Crystals of space group Pm that contain nitrogen: calculated lattice parameter b and mean nearest-neighbour distance

Consider the 15 crystals of space group Pm that contain nitrogen in the table below, whose lattice parameter b and mean nearest-neighbour distance have been obtained from PBE calculations run in Quantum ESPRESSO 7.5.

| crystal | b (Å) | mean nearest-neighbour distance (Å) |
|---|---|---|
| Si5GeN8 | 2.9569 | 1.75 |
| Ti2Mo2CN | 2.9748 | 2.09 |
| Na2H2NCl | 3.0086 | 1.78 |
| MgPt3N3F3 | 3.0222 | 1.92 |
| Al7BN8 | 3.0751 | 1.81 |
| SiGe5N8 | 3.0809 | 1.82 |
| Ga3AlN4 | 3.1961 | 1.94 |
| ScAl2GaN4 | 3.2446 | 1.93 |
| Nb3AlGa2N8 | 3.3276 | 1.93 |
| Nb3Ga3N8 | 3.3473 | 1.94 |
| YGa3N4 | 3.3660 | 1.99 |
| Al4Ga4P3N5 | 3.4419 | 2.01 |
| AlGa2InAs2N2 | 3.6357 | 2.11 |
| GaIn3As2N2 | 3.7312 | 2.25 |
| GaIn3As3N | 4.0647 | 2.35 |

Broadly speaking, the crystals with a larger lattice parameter b are also those with a larger mean nearest-neighbour distance, though the link is a tendency rather than a rule. A case that runs against it is ScAl2GaN4, whose lattice parameter b of 3.2446 Å exceeds the 2.9748 Å of Ti2Mo2CN, while its mean nearest-neighbour distance of 1.93 Å is smaller than the value for Ti2Mo2CN, 2.09 Å. Of all the crystals in the table, GaIn3As3N has the largest mean nearest-neighbour distance, 2.35 Å, and Si5GeN8 the smallest, 1.75 Å.